## Crystals of four elements, calculated bulk modulus, transverse speed of sound and shear modulus

For 12 crystals of four elements, the bulk modulus, transverse speed of sound and shear modulus were calculated at the PET-OMat-S level in UPET 0.3.1. The results are tabulated below.

| crystal | structure | bulk modulus (GPa) | transverse speed of sound (km/s) | shear modulus (GPa) |
|---|---|---|---|---|
| Cs2Ag2IBr5 | Fmm2 | 10.9 | 0.9 | 4.0 |
| CdAgAsS3 | Cc | 27.1 | 1.7 | 13.7 |
| Li2Ga2Te3Se | Fmm2 | 30.3 | 1.8 | 15.2 |
| Al3GaSb3P | R3m | 53.6 | 2.7 | 30.9 |
| AlGa3SbAs3 | R3m | 55.8 | 2.7 | 35.9 |
| MgGePb2N4 | Aem2 | 92.0 | 1.8 | 24.2 |
| Al2Ga4P3N3 | Pm | 102.8 | 3.8 | 58.4 |
| TiTaSi3Ge | C2 | 152.4 | 3.9 | 107.6 |
| TaNb5As3P3 | Cm | 175.6 | 3.5 | 97.4 |
| ZrCoRuSi2 | I-4m2 | 176.9 | 3.6 | 87.9 |
| VWSi3Ge | P4mm | 179.0 | 4.2 | 136.0 |
| TiTaNb2N4 | P4/mmm | 291.7 | 3.3 | 97.5 |

As a rule, where the transverse speed of sound was higher, the shear modulus was higher too. The trend did not hold for Al2Ga4P3N3 compared with TiTaNb2N4. Although Al2Ga4P3N3 had the higher transverse speed of sound (3.8 km/s versus 3.3 km/s), its shear modulus (58.4 GPa) was lower than that of TiTaNb2N4 (97.5 GPa). Averaged over the 3 crystals that contain silicon, the transverse speed of sound was 3.9 km/s. For the rest it was 2.5 km/s.